The table below lists the change in volume per atom, distance to the site's neighbours and substitution energy of 11 point defects in crystals that contain lutetium, as calculated with PET-OMAD-S in UPET.

| crystal | crystal structure | defect | change in volume (%) | mean distance to neighbours (Å) | substitution energy (eV) |
|---|---|---|---|---|---|
| LuH2 | fluorite | Y-doped, cell of 24 atoms | 0.77 | 2.196 | -0.5 |
| LuOs3B2 | P6/mmm | Pt-doped, cell of 36 atoms | 0.24 | 2.214 | -0.9 |
| LuCu5 | F-43m | Pt-doped, cell of 24 atoms | 1.60 | 2.530 | -1.2 |
| LuNiBi | I-4m2 | Si-doped, −1% biaxial strain in the (001) plane, cell of 24 atoms | -1.19 | 2.593 | -0.1 |
| Lu2Zn17 | R-3m | Cd-doped, cell of 38 atoms | 1.60 | 2.663 | 0.7 |
| LuZnInNi | F-43m | Cu-doped, cell of 32 atoms | -0.51 | 2.769 | -0.1 |
| LuSe | rock salt | Zr-doped, cell of 32 atoms | -1.82 | 2.809 | -0.6 |
| LuInAu2 | Heusler | Ga-doped, cell of 32 atoms | -0.79 | 2.879 | 0.2 |
| NaLuS2 | R-3m | K-doped, cell of 28 atoms | 2.09 | 2.965 | 0.1 |
| LuAl2 | cubic Laves | Ca-doped, cell of 24 atoms | 1.15 | 3.249 | 0.7 |
| Lu8Te | P-62m | W-doped, cell of 27 atoms | -2.03 | 3.352 | 2.2 |

W-doped Lu8Te is found to have the highest substitution energy in the table (2.2 eV), while Pt-doped LuCu5 has the lowest (-1.2 eV). A higher substitution energy tends to go with a larger distance to the site's neighbours in this table. This does not hold for Si-doped LuNiBi and Zr-doped LuSe. The substitution energy of Si-doped LuNiBi is higher (-0.1 eV against -0.6 eV), but its distance to the site's neighbours is smaller (2.593 Å against 2.809 Å). Defect energies are for neutral defects, with atoms exchanged with the pure elements.